Table of effective electron mass, effective hole mass and band gap, crystals that contain tellurium

For 11 crystals that contain tellurium, the effective electron mass, effective hole mass and band gap were calculated with GLLB-SC in GPAW. The values are given below. Geometries: relaxed earlier with r2SCAN+D3(BJ).

| crystal | structure | electron mass (mₑ) | hole mass (mₑ) | band gap (eV) |
|---|---|---|---|---|
| TeCl2 | rutile | 0.76 | 2.248 | 2.0 |
| InTeI | P2_1/c | 1.29 | 0.567 | 1.9 |
| Ga2TeSe | Cm | 0.22 | 0.464 | 1.8 |
| TeBr2 | rutile | 0.53 | 1.213 | 1.7 |
| Ga8TeSe6S | Cm | 0.17 | 0.340 | 1.6 |
| W3MoTeS7 | Cm | 0.60 | 0.847 | 1.4 |
| CdPbTe2 | R3m | 0.31 | 0.462 | 1.1 |
| Bi3SbTe6 | Pm | 0.13 | 0.176 | 0.8 |
| BiSb3Te6 | Pm | 0.12 | 0.188 | 0.7 |
| MoTeSe | P-6m2 | 0.68 | 0.895 | 0.6 |
| ScAsTeSe2 | R3m | 0.15 | 0.173 | 0.5 |

Where the effective hole mass is larger, the effective electron mass is mostly larger too. An exception is TeBr2: its effective hole mass is larger than that of InTeI (1.213 mₑ against 0.567 mₑ), yet its effective electron mass is smaller (0.53 mₑ against 1.29 mₑ). Effective electron mass: maximum for InTeI (1.29 mₑ), minimum for BiSb3Te6 (0.12 mₑ).